Using the chgnet package with CHGNet 0.3.0+D3(BJ), the volume per atom and density were calculated for 11 crystals of space group Pnma. The table below shows what came out. We should keep in mind that the mean atomic mass is not a calculated result. It is simply read off from the formula.

| crystal | volume per atom (Å³) | density (g/cm³) | mean atomic mass (u) |
|---|---|---|---|
| H4CN2O | 7.940 | 1.570 | 8 |
| As2S3 | 20.670 | 3.953 | 49 |
| NaZnF3 | 11.875 | 4.065 | 29 |
| BaH2 | 17.811 | 4.330 | 46 |
| BaZrS3 | 24.621 | 4.380 | 65 |
| MgAgP | 16.905 | 5.342 | 54 |
| MoSeS | 18.512 | 6.189 | 69 |
| BiTeBr | 31.965 | 7.212 | 139 |
| BiIO | 24.492 | 7.952 | 117 |
| Bi2Se3 | 26.231 | 8.291 | 131 |
| TiPtSi | 14.429 | 10.397 | 90 |

The crystal with the largest volume per atom is BiTeBr (31.965 Å³), and the one with the smallest volume per atom is H4CN2O (7.940 Å³). As a rule, crystals with a higher mean atomic mass also have a larger volume per atom, though the rule does not hold in every case. We can see an exception when we compare TiPtSi with As2S3. TiPtSi has the higher mean atomic mass (90 u against 49 u), and yet its volume per atom of 14.429 Å³ is smaller than the 20.670 Å³ of As2S3. If we pick out the 3 crystals that contain bismuth, their mean volume per atom comes to 27.563 Å³. The others have a mean volume per atom of 16.595 Å³.